Crystals of space group C2/m that contain iodine compared by lattice parameter c and mean nearest-neighbour distance

Below are 7 crystals of space group C2/m that contain iodine with their lattice parameter c and mean nearest-neighbour distance, all computed with PBEsol using GPAW 26.7.0.

| crystal | c (Å) | mean nearest-neighbour distance (Å) |
|---|---|---|
| Bi4PIO4 | 8.153 | 2.4144 |
| RbAuI3 | 8.443 | 2.8719 |
| RbK5I6 | 8.628 | 3.4864 |
| In2ICl | 8.990 | 3.0046 |
| In2IBr | 9.171 | 3.0986 |
| Cs3I2Br | 10.855 | 3.7727 |
| Rb12IBr10Cl | 11.532 | 3.4885 |

In this table, a larger lattice parameter c usually comes with a larger mean nearest-neighbour distance. An exception: In2ICl has a larger lattice parameter c than RbK5I6 (8.990 Å against 8.628 Å), yet its mean nearest-neighbour distance is smaller (3.0046 Å against 3.4864 Å). Crystals that contain bromine (3 in the table) average 10.519 Å in lattice parameter c, while the others average 8.553 Å.